### Maximum atomic spin moments of crystals of four elements

Below are the maximum atomic spin moments of 17 crystals of four elements. They were calculated with GPAW 26.7.0, using LDA+U. All structures used here had been relaxed beforehand with rev-vdW-DF2. Mean atomic masses were taken from the formulas and did not come from the calculations.

| crystal | structure | mean atomic mass (u) | max. spin moment of an atom (μB) |
|---|---|---|---|
| CuGe2SnO5 | P3m1 | 45.3 | 0.1 |
| VFeS2F2 | Pmm2 | 34.8 | 3.8 |
| CoBiSO2 | Pmm2 | 66.4 | 2.0 |
| Cr2TeCl2O | Pmm2 | 53.1 | 3.6 |
| V2WMoSe8 | P-6m2 | 84.5 | 1.3 |
| CuGe2Pb3O6 | P4mm | 77.2 | 0.1 |
| TiMnPbO4 | I4mm | 53.4 | 3.5 |
| AlCoBi2O6 | Pmm2 | 60.0 | 3.0 |
| Ni2SBr2O | Pmm2 | 54.2 | 1.3 |
| CdCu2SnO4 | P4mm | 52.8 | 0.0 |
| Cr4S3Cl4O | Pmm2 | 38.5 | 3.0 |
| V2WMoTe8 | P-6m2 | 116.9 | 1.8 |
| LaCoSO2 | Pmm2 | 52.4 | 1.9 |
| V2WMoS8 | P-6m2 | 53.2 | 1.1 |
| CoRuSb2O6 | P4mm | 50.0 | 2.7 |
| V2WMoO8 | P-6m2 | 42.5 | 1.1 |
| Cr4Te3Cl4O | Pmm2 | 62.4 | 3.5 |

Comparing mean atomic mass with maximum atomic spin moment for these crystals gave no clear tendency in either direction. Averaged over the 3 crystals that contain copper, the maximum atomic spin moment was 0.1 μB. For the remaining crystals the mean was 2.4 μB.